Collected here are 8 sheets that contain sulfur together with their minimum direct gap, electron affinity and ionisation energy, as calculated in GPAW 26.7.0 with r2SCAN. The crystal structures had been relaxed beforehand with a different method, r2SCAN+D3(BJ).

| crystal | form | minimum direct gap (eV) | electron affinity (eV) | ionisation energy (eV) |
|---|---|---|---|---|
| MnS2 | 2 layers | 0.6 | 5.314 | 5.91 |
| Sn2Se3S | 2 layers | 1.2 | 5.204 | 6.30 |
| MoS2 | 3 layers | 1.8 | 4.389 | 5.55 |
| WSeS | 4 layers | 1.8 | 3.579 | 4.67 |
| Hf2SnS6 | 2 layers | 1.9 | 5.538 | 6.90 |
| GeSnS4 | 2 layers | 1.9 | 4.500 | 6.10 |
| HfS2 | 3 layers | 2.3 | 5.134 | 6.69 |
| GaS | 4 layers | 2.5 | 3.865 | 5.98 |

The electron affinity ranges from 3.579 eV for WSeS up to 5.538 eV for Hf2SnS6. On the whole, the electron affinity is larger where the ionisation energy is higher, although the rule is not strict. One exception is GeSnS4, which has a higher ionisation energy than MnS2 (6.10 eV against 5.91 eV) but a smaller electron affinity (4.500 eV against 5.314 eV). Averaged over the 3 crystals that contain tin, the electron affinity comes to 5.081 eV. For the remaining crystals the mean is 4.456 eV.